Calculations with LDA, run in SIESTA, supply the band gap and effective electron mass of the 10 crystals that contain tin in the table. We take the geometries from an earlier relaxation with PBE+D3(BJ).

```
crystal,structure,band gap (eV),electron mass (mₑ)
ZrGe2SnO8,Pmm2,0.678,0.22
MgSnO2,Amm2,0.527,0.23
Sn3Se2S4,P3m1,0.721,0.32
PtSn2SeS5,P3m1,0.331,0.34
Sn4SeS7,P3m1,0.679,0.35
Pt2Sn2SeS7,P3m1,0.363,0.36
ZrSn2Se5S,P3m1,0.302,0.42
ZrHfSnS6,P3m1,0.615,0.50
CaZnSn2O4,P4mm,1.538,0.61
CdSn3O4,P4mm,0.394,0.92
```

CdSn3O4 has the largest effective electron mass in the table, 0.92 mₑ, and ZrGe2SnO8 the smallest, 0.22 mₑ. The effective electron mass and the band gap show no clear relation in this table.